A table of crystals of space group C2 that contain phosphorus and their formation energy and lattice parameter c

VASP 6.6.1 was used to compute the formation energy and lattice parameter c of 9 crystals of space group C2 that contain phosphorus with HSE06. The table collects the results.

| crystal | formation energy (eV/atom) | c (Å) |
|---|---|---|
| Al8Ga2Sb5AsP4 | −0.399 | 5.8234 |
| Al3GaIn6P10 | −0.446 | 5.7139 |
| AlGa3In6P10 | −0.399 | 5.7077 |
| Mg2Ge2SbAs2P | −0.294 | 6.0385 |
| Al4GaSb2AsP2 | −0.441 | 5.7799 |
| Zn2Ge2Sb3P | −0.090 | 5.9434 |
| Zn4Si3SnP8 | −0.334 | 7.7293 |
| Zn4SiSn3P8 | −0.269 | 7.9194 |
| Mg3BeGe4P8 | −0.326 | 7.8939 |

The lattice parameter c and the formation energy tend to rise together. Where the lattice parameter c is larger, the formation energy is usually higher too. The tendency does not hold for Mg3BeGe4P8 and Zn2Ge2Sb3P. With 7.8939 Å against 5.9434 Å, Mg3BeGe4P8 has the larger lattice parameter c, but with −0.326 eV/atom against −0.090 eV/atom, its formation energy is lower. Split the table in two. The 4 crystals that contain gallium average 5.7562 Å in lattice parameter c, the rest 7.1049 Å. At the top for lattice parameter c stands Zn4SiSn3P8, with 7.9194 Å. At the bottom stands AlGa3In6P10, with 5.7077 Å.